**Films that contain selenium: ionisation energy, minimum direct gap and electron affinity**

Below are PBE results for 20 films that contain selenium. The calculations were run in GPAW and give the ionisation energy, minimum direct gap and electron affinity of each crystal. The atomic positions and cell shapes were taken from a prior PBEsol relaxation.

| crystal | crystal structure | film | ionisation energy (eV) | minimum direct gap (eV) | electron affinity (eV) |
|---|---|---|---|---|---|
| HgSe(11-20) | wurtzite | 10.9 Å | 5.3 | 0.60 | 4.741 |
| Pb3SeS2(11-20) | P-3m1 | 8.4 Å | 4.6 | 1.28 | 3.383 |
| Hg2TeSe(11-20) | R3m | 4.5 Å | 5.1 | 1.23 | 3.884 |
| Mg2HgTe2Se(100) | Imm2 | 9.0 Å | 5.5 | 1.56 | 3.903 |
| Pb3TeSe2(110) | I4/mmm | 12.5 Å | 4.3 | 0.74 | 3.615 |
| InCuSe2(110) | I-42d | 6.1 Å | 4.9 | 1.01 | 4.210 |
| Ge3Sn2Te3Se2(010) | Cm | 6.3 Å | 4.4 | 0.33 | 4.063 |
| PbSe(001) | rock salt | 12.2 Å | 4.3 | 0.95 | 3.319 |
| Hg3Te2Se(11-20) | P3m1 | 4.5 Å | 5.0 | 1.42 | 3.530 |
| Cd3TeSe2(11-20) | P3m1 | 4.4 Å | 5.5 | 2.15 | 3.369 |
| Os3Se4S2(001) | – | 9 Å, S at the surface | 4.9 | 0.28 | 4.643 |
| ZrHfSe4(100) | I-4m2 | 10.5 Å | 5.7 | 0.80 | 5.220 |
| MgCd3Se2S2(010) | Cm | 10.5 Å | 5.9 | 1.76 | 4.143 |
| Cd5SeS4(100) | Imm2 | 8.3 Å | 6.0 | 1.70 | 4.272 |
| MgCdSe2(010) | Pmn2_1 | 8.5 Å | 6.1 | 2.16 | 3.962 |
| MgZnSe2(11-20) | P3m1 | 10.2 Å | 5.9 | 2.34 | 3.599 |
| ZnSe(10-10) | wurtzite | 3.5 Å | 5.6 | 2.57 | 3.038 |
| Sb4Te5Se(010) | C2/m | 8.5 Å | 4.5 | 0.73 | 3.914 |
| Zn5SeS4(010) | Cm | 5.7 Å | 5.9 | 2.46 | 3.581 |
| ScAl5SeC3S2(10-10) | – | 10 Å, Sc at the surface | 3.4 | 1.54 | 1.856 |

The minimum direct gap of ZnSe(10-10) is the largest in this set, at 2.57 eV. At the other end, Os3Se4S2(001) has a minimum direct gap of 0.28 eV. Crystals with a larger minimum direct gap tend to have a higher ionisation energy. The trend is not strict. Compare ScAl5SeC3S2(10-10) with HgSe(11-20). The minimum direct gap is 1.54 eV for ScAl5SeC3S2(10-10) and 0.60 eV for HgSe(11-20). The ionisation energy, however, is 3.4 eV for ScAl5SeC3S2(10-10) and 5.3 eV for HgSe(11-20), so that of ScAl5SeC3S2(10-10) is lower.